For 9 crystals that contain gallium, the table gives the effective electron mass, band gap and effective hole mass as calculated with HSE06. The calculations were run in the unnamed code.

```
crystal      structure  electron mass (mₑ)  band gap (eV)  hole mass (mₑ)
Ga5In3Sb8        I-4m2                0.03          0.371            0.06
Ga2AsP          P2_1/m                0.22          1.074            0.20
GaCuTe2          I-42d                0.10          1.324            0.22
Ga3In2P5           R3m                0.14          1.635            0.26
Al2Ga4As3P3       P3m1                0.20          1.819            0.27
Ga4C3             R-3m                0.22          1.100            0.38
GaAg2BS4           I-4                0.22          2.787            0.81
LaGaO3            R-3c                0.48          5.498            1.24
YGaO3             R-3c                0.49          5.933            1.31
```

As a rule, a larger band gap goes with a larger effective hole mass in this table, with some exceptions. Ga3In2P5 and Ga4C3 go against this. The band gap of Ga3In2P5 is larger (1.635 eV against 1.100 eV), but its effective hole mass is smaller than that of Ga4C3 (0.26 mₑ against 0.38 mₑ). The smallest band gap belongs to Ga5In3Sb8, at 0.371 eV. The largest belongs to YGaO3, at 5.933 eV.